**Sheets that contain arsenic and their calculated band gap and effective electron mass**

The table below lists the band gap and effective electron mass of 10 sheets that contain arsenic, as calculated with PBEsol in VASP 6.6.1.

```
crystal      band gap (eV)  electron mass (mₑ)
BiAs5Te7Se2           0.49                0.09
Ga3As3H2              0.73                0.09
SbAs3Te3Se3           0.63                0.10
As4Se5S               0.67                0.10
AgBiAs2Se6            0.70                0.11
SbAsO4                3.51                0.57
Sb2AsPO8              3.42                0.74
As4SeS5               1.83                0.80
As2Se2S               1.51                0.81
Mn2AsPO6              0.97                1.43
```

A mean effective electron mass of 0.91 mₑ is found for the 3 crystals that contain oxygen, and one of 0.30 mₑ for the remaining crystals. Comparing the columns shows that a larger effective electron mass mostly accompanies a larger band gap, even if the pattern has exceptions. One exception is SbAsO4 compared with Mn2AsPO6. Although the band gap of SbAsO4 is larger, at 3.51 eV against 0.97 eV, its effective electron mass of 0.57 mₑ is smaller than the 1.43 mₑ of Mn2AsPO6.